Here is a table of 19 crystals that contain gallium with their mean nearest-neighbour distance, maximum zone-centre phonon frequency without LO shift and minimum optical phonon frequency, all calculated with PET-OMat-S in UPET 0.3.1.

```
crystal,structure,mean nearest-neighbour distance (Å),"max. phonon at Γ, no LO shift (cm⁻¹)",min. optical phonon at Γ (cm⁻¹)
Sc2ZnGa,Heusler,2.901,225.7,149.80
ScGaN2,P3m1,2.006,610.4,140.54
CrGa2B2,Imm2,1.964,942.7,102.97
Al3Ga2As3N2,Cm,2.093,652.4,81.34
AlGa2As3,I-4m2,2.486,363.2,72.13
GaFe2Cu2Ag3,Pmmm,2.659,212.5,71.39
Al3GaPd2,Fmm2,2.615,305.2,68.11
TiGa2,P6/mmm,2.648,219.6,64.86
GaInAsN,Pmc2_1,2.203,532.4,61.69
Ga2Cu2Te3S,C2,2.433,277.4,56.40
GaAlSb2,P3m1,2.692,302.6,45.59
Y5Ga2N7,R3m,2.147,623.8,34.11
Ga2TeS2,I4/mmm,2.701,229.4,26.08
Ga2PbTe4,Cccm,2.777,221.1,-25.41
ZnGa4Au,Pmn2_1,2.689,185.9,-25.71
YGa4N5,R-3m,2.191,626.2,-37.09
Sc2AlGa2N5,I4mm,2.067,742.5,-115.37
BaZrGa2O6,P4/mmm,2.082,758.4,-283.95
Y2Ga3N5,I4/mmm,2.052,744.7,-300.60
```

Comparing the maximum zone-centre phonon frequency without LO shift with the minimum optical phonon frequency across the table, no obvious trend shows up. The highest minimum optical phonon frequency in the table belongs to Sc2ZnGa (149.80 cm⁻¹), and the lowest to Y2Ga3N5 (-300.60 cm⁻¹). The maximum zone-centre phonon frequency without LO shift is almost identical for Sc2AlGa2N5 (742.5 cm⁻¹) and Y2Ga3N5 (744.7 cm⁻¹), while the minimum optical phonon frequency is quite different: -115.37 cm⁻¹ against -300.60 cm⁻¹. A quick note on reading the phonon table: imaginary frequencies are listed as negative numbers, and any one of them means the structure isn't stable in this form.